### Results for formation energy and Poisson's ratio of crystals of space group R3m

The formation energy and Poisson's ratio of 10 crystals of space group R3m were calculated with MACE-MPA-0 by means of MACE. The values are reported in the table below.

```
crystal,formation energy (eV/atom),Poisson's ratio
AgInTe2,-0.2673,0.402
TaNbSiC,-0.4632,0.365
Si5Sn3,0.1411,0.339
Ni2PdPt,0.0255,0.337
AlCuTe2,-0.3056,0.332
Al3In2As3P2,-0.3791,0.318
B7Sb3P4,0.1024,0.311
Co2NiCu,0.0348,0.291
AlGa2InSb4,-0.1411,0.291
Ga4SbAsP2,-0.2984,0.279
```

No clear relation between the Poisson's ratio and the formation energy can be discerned in this table. Among the crystals listed, AgInTe2 has the highest Poisson's ratio, at 0.402, whereas the lowest Poisson's ratio, 0.279, belongs to Ga4SbAsP2. A mean Poisson's ratio of 0.294 is obtained for the 3 crystals that contain antimony, as compared with 0.341 for the others.

Not all of the crystals considered here are necessarily accessible in practice. Calculations of this kind do not decide that question, and some of the crystals exist only on paper.